**Results for crystals that contain cadmium, volume per atom and density**

Here are calculated values for 11 crystals that contain cadmium, covering volume per atom and density, obtained with PBE using VASP. The mean atomic mass column comes straight from the chemical formula rather than from the calculations.

```
crystal,volume per atom (Å³),mean atomic mass (u),density (g/cm³)
MgCdF4 (P-6m2),13.94,35.5,4.223
CdMo (WC type),17.95,104.2,9.638
InCd4O (P4/mmm),21.35,96.7,7.524
Cd3S2 (R-3m),22.02,80.3,6.053
Mg3CdS2 (P6mm),22.23,41.6,3.106
Cd4Se (P4/nbm),24.62,105.7,7.131
ZnCd3Se2S2 (Pmn2_1),26.31,78.1,4.928
Cd2Se3 (Pn-3m),28.16,92.3,5.446
MgZnBeCdTe4 (P1),30.32,90.2,4.940
Mg3Cd2Te5 (R3m),35.19,93.6,4.416
Cd3SnS4 (R-3m),46.60,73.0,2.602
```

Crystals with a higher density tend to have a higher mean atomic mass as well, though the trend is not strict. One pair that goes against the trend is Cd3S2 and Mg3Cd2Te5. The density is 6.053 g/cm³ for Cd3S2 and 4.416 g/cm³ for Mg3Cd2Te5, while the mean atomic mass is 80.3 u and 93.6 u, so the mean atomic mass of Cd3S2 is lower despite its higher density. The reason Mg3Cd2Te5 ends up less dense than Cd3S2 despite its heavier atoms is that each atom occupies more space, 35.19 Å³ compared with 22.02 Å³. Density is the mean atomic mass over the volume per atom, so the extra volume outweighs the extra mass. Likewise, the density of MgCdF4 is higher than that of Cd3SnS4 (4.223 g/cm³ compared with 2.602 g/cm³), although its mean atomic mass (35.5 u) is lower than the 73.0 u found for Cd3SnS4. Although its atoms are heavier, Cd3SnS4 is the less dense of the two because they take up more room, with a volume per atom of 46.60 Å³ against 13.94 Å³ for MgCdF4. Since density is mean atomic mass divided by volume per atom, the larger volume accounts for it. The density spans from 2.602 g/cm³ for Cd3SnS4 up to 9.638 g/cm³ for CdMo. Taking only the 4 crystals that contain magnesium, the average density is 4.171 g/cm³, compared with 6.189 g/cm³ for those that do not.